# Computed electron affinity, band gap and ionisation energy for sheets that contain calcium

The table lists the electron affinity, band gap and ionisation energy of 6 sheets that contain calcium, calculated with HSE06 in VASP. Structural relaxation had been carried out separately, with PBE.

```
crystal       electron affinity (eV)  band gap (eV)  ionisation energy (eV)
CaO                            1.214            3.6                    4.80
Sr3CaCd4Br16                   3.778            4.4                    8.23
SrCaCd2Br8                     3.759            4.5                    8.25
CaCdBr4                        3.693            4.6                    8.27
SrCa3Cd4Br16                   3.728            4.6                    8.28
CaCdCl4                        3.508            5.5                    9.01
```

The band gap and the ionisation energy tend to increase together across the table. Of the crystals listed, CaCdCl4 has the largest band gap, at 5.5 eV, and CaO the smallest band gap, at 3.6 eV.